Computed Drude plasma energy, mean nearest-neighbour distance and density across crystals of space group R-3m

Table of Drude plasma energy, mean nearest-neighbour distance and density, calculated with PBEsol in VASP 6.6.1, covering 15 crystals of space group R-3m.

```
crystal,Drude plasma energy (eV),mean nearest-neighbour distance (Å),density (g/cm³)
PdPt,7.68,2.75,17.0
Pt,7.36,2.75,21.5
TaMo3,7.26,2.74,12.3
Al2NiAg,6.70,2.55,6.5
TiW3,6.67,2.72,16.0
NiCuRu2,6.58,2.55,10.9
HfTaC2,6.29,2.25,13.8
FeNi,6.09,2.47,8.8
V3Mo2,5.87,2.59,8.3
TaVC2,5.36,2.13,10.7
Nb2GaC,4.90,2.33,7.8
Hf2GaC,4.49,2.41,11.5
Hf2InC,4.14,2.46,11.7
TiVSi2,3.22,2.45,4.3
Y2C,2.62,2.45,4.7
```

Most crystals with a higher Drude plasma energy have a larger mean nearest-neighbour distance too, but the trend is not strict. Compare HfTaC2 with Hf2InC: HfTaC2 has the higher Drude plasma energy (6.29 eV against 4.14 eV) but the smaller mean nearest-neighbour distance (2.25 Å against 2.46 Å). The same happens with TaVC2 against Y2C. TaVC2 shows the higher Drude plasma energy, 5.36 eV to 2.62 eV, while its mean nearest-neighbour distance of 2.13 Å is smaller than the 2.45 Å of Y2C. Mean Drude plasma energy: 4.63 eV for the 6 crystals that contain carbon, 6.38 eV for the rest.